We calculated the density of states near the Fermi level and formation energy of 6 crystals of two elements with PBE in GPAW. The table collects the results. Unlike the other columns, the mean atomic mass follows directly from the formula.

<table>
<tr><th>crystal</th><th>structure</th><th>DOS within 0.2 eV of the Fermi level (states/eV per atom)</th><th>mean atomic mass (u)</th><th>formation energy (eV/atom)</th></tr>
<tr><td>NiC</td><td>rock salt</td><td>0.657</td><td>35</td><td>1.026</td></tr>
<tr><td>Co3Ru</td><td>C2/m</td><td>1.659</td><td>69</td><td>0.150</td></tr>
<tr><td>Li2Mg</td><td>Cmcm</td><td>0.488</td><td>13</td><td>-0.038</td></tr>
<tr><td>Al5Ni</td><td>Cmmm</td><td>0.449</td><td>32</td><td>-0.148</td></tr>
<tr><td>Rh3Ge</td><td>Cu3Au type</td><td>1.242</td><td>95</td><td>-0.197</td></tr>
<tr><td>Sc2In</td><td>P6_3/mmc</td><td>1.375</td><td>68</td><td>-0.395</td></tr>
</table>

Among these crystals, Co3Ru has the highest density of states near the Fermi level, at 1.659 states/eV per atom, and Al5Ni the lowest density of states near the Fermi level, at 0.449 states/eV per atom. As a tendency, a higher mean atomic mass is found together with a higher density of states near the Fermi level. One exception is Co3Ru, whose density of states near the Fermi level (1.659 states/eV per atom) is higher than that of Rh3Ge (1.242 states/eV per atom) while its mean atomic mass (69 u) is lower than that of Rh3Ge (95 u).